**Surface energy and work function in films with (110) faces**

The table lists surface energy and work function for 7 films with (110) faces. All values were calculated with r2SCAN+rVV10 in the unnamed code.

```
crystal          crystal structure    film  surface energy (J/m²)  work function (eV)
Ta3WMo2(110)                P4/mmm   9.0 Å                  3.271                 4.8
Ta2Ni3(110)                 P4/nmm   6.6 Å                  2.711                 4.8
NiSi(110)                     Pnma   8.4 Å                  2.350                 4.7
Nb8In(110)                  I4/mmm  20.8 Å                  2.850                 4.7
Cu(110)                        fcc   5.0 Å                  2.131                 4.5
HfTiSi2Ge2(110)               F222  10.7 Å                  2.158                 4.1
MgSc(110)                CsCl type   7.6 Å                  1.280                 4.0
```

Surface energy and work function tend to rise together. A higher surface energy usually comes with a larger work function. Nb8In(110) and Ta2Ni3(110) go against this. Nb8In(110) has the higher surface energy (2.850 J/m² against 2.711 J/m²), yet its work function is smaller: 4.7 eV against 4.8 eV. 3.271 J/m² for Ta3WMo2(110) is the highest surface energy listed. The lowest is 1.280 J/m², for MgSc(110).